**Band gap on the k-point mesh, formation energy and maximum atomic spin moment across crystals of space group C2/m**

For 10 crystals of space group C2/m I calculated the band gap on the k-point mesh, formation energy and maximum atomic spin moment with PBE+U, using VASP 6.6.1, and collected the results below. Zero stands for any gap under 0.1 eV.

\begin{tabular}{lrrr}
\hline
crystal & gap on the k-point mesh (eV) & formation energy (eV/atom) & max. spin moment of an atom (μB) \\
\hline
MnFe2F9 & 1.30 & -2.68 & 4.5 \\
Li3CdFe4O8 & 0.11 & -1.76 & 4.3 \\
KTiCr2F11 & 2.46 & -3.17 & 2.9 \\
V4CdO10 & 0.99 & -2.23 & 1.0 \\
Zr2FeAgF11 & 3.44 & -3.44 & 3.8 \\
NaTi2VF11 & 0.58 & -3.51 & 2.6 \\
Gd2Fe17B2 & 0.00 & -0.05 & 7.1 \\
Mn2Bi2O7 & 0.00 & -1.48 & 4.4 \\
ScV2CrO8 & 2.73 & -2.70 & 2.9 \\
RbKCoF4 & 3.27 & -2.75 & 2.8 \\
\hline
\end{tabular}

The formation energy runs from -3.51 eV/atom for NaTi2VF11 up to -0.05 eV/atom for Gd2Fe17B2. Crystals with a higher formation energy mostly have a smaller band gap on the k-point mesh, though not in every case. This does not hold for ScV2CrO8 and NaTi2VF11, though: the formation energy of ScV2CrO8 is higher (-2.70 eV/atom compared with -3.51 eV/atom), yet its band gap on the k-point mesh is larger than that of NaTi2VF11 (2.73 eV compared with 0.58 eV). For the 5 crystals that contain fluorine, the formation energy averages -3.11 eV/atom. The others average -1.64 eV/atom.